Calculated shear modulus, elastic constant C13, Drude plasma energy and product of resistivity and mean free path of crystals of space group P3m1

Below are the shear modulus, elastic constant C13, Drude plasma energy and product of resistivity and mean free path of 17 crystals of space group P3m1. All values were calculated with PBEsol, using the unnamed code.

| crystal | shear modulus (GPa) | C13 (GPa) | Drude plasma energy (eV) | resistivity × mean free path (×10⁻¹⁶ Ω m²) |
|---|---|---|---|---|
| HfWC | 115 | 140.95 | 1.61 | 50.259 |
| TaVC | 128 | 131.15 | 2.58 | 26.144 |
| ZrNbN | 98 | 122.32 | 2.80 | 27.423 |
| HfMoCN | 178 | 120.34 | 3.53 | 16.053 |
| WMoSiGe | 111 | 187.74 | 3.60 | 18.143 |
| Ti2AlRu | 55 | 101.11 | 3.62 | 11.804 |
| Ta2VCN2 | 216 | 138.33 | 3.69 | 12.839 |
| NbMo2CN2 | 216 | 210.74 | 3.99 | 13.413 |
| WMoGeC | 163 | 188.58 | 4.10 | 15.048 |
| AlCuIrRu | 110 | 139.77 | 4.82 | 10.124 |
| InAuPd2 | 26 | 129.01 | 5.48 | 10.804 |
| In2Ni2Au | 44 | 73.94 | 5.64 | 10.171 |
| Al2CuRh | 51 | 93.00 | 6.31 | 8.619 |
| NiRhRu2 | 135 | 176.26 | 6.50 | 5.588 |
| InCuAu2 | 20 | 115.79 | 6.51 | 12.416 |
| AlCuPt | 60 | 125.22 | 6.98 | 8.172 |
| InAuPdSn | 23 | 85.88 | 7.16 | 9.469 |

In most cases, a crystal whose shear modulus is higher also has a higher elastic constant C13. An exception: HfMoCN, with a higher shear modulus than AlCuIrRu (178 GPa against 110 GPa), has an elastic constant C13 of 120.34 GPa, which is lower than the 139.77 GPa of AlCuIrRu. Averaged over the 6 crystals that contain carbon, the shear modulus is 169 GPa. Averaged over the others, it is 67 GPa.